For 12 crystals of space group I4/mmm, the densities of states near the Fermi level were calculated with TPSS in VASP 6.6.1 and are given in the table. The crystal structures were relaxed beforehand with PBEsol. The formula alone determines the mean atomic mass given in the table.

```
crystal   DOS within 0.2 eV of the Fermi level (states/eV per atom)  mean atomic mass (u)
SrVP2                                                          0.58                 50.13
InCo2Ni                                                        1.12                 72.84
HfCo2Si2                                                       0.47                 70.51
CaRh2P2                                                        0.57                 61.57
LiCu2P2                                                        0.19                 39.20
Ti2W                                                           1.69                 93.19
ZnCu2P2                                                        0.31                 50.88
TiTaAl2                                                        0.61                 70.70
SrRh2P2                                                        0.57                 71.08
BaRh2P2                                                        0.62                 81.02
CaCu2P2                                                        0.31                 45.82
Mg3Cu2O5                                                       0.27                 28.00
```

As a rule, a higher mean atomic mass goes with a higher density of states near the Fermi level, though not in every case. HfCo2Si2 goes against this: its mean atomic mass is higher than that of SrVP2 (70.51 u against 50.13 u), yet its density of states near the Fermi level is lower (0.47 states/eV per atom against 0.58 states/eV per atom). Averaged over the 4 crystals that contain copper, the density of states near the Fermi level is 0.27 states/eV per atom. For the remaining crystals it is 0.78 states/eV per atom.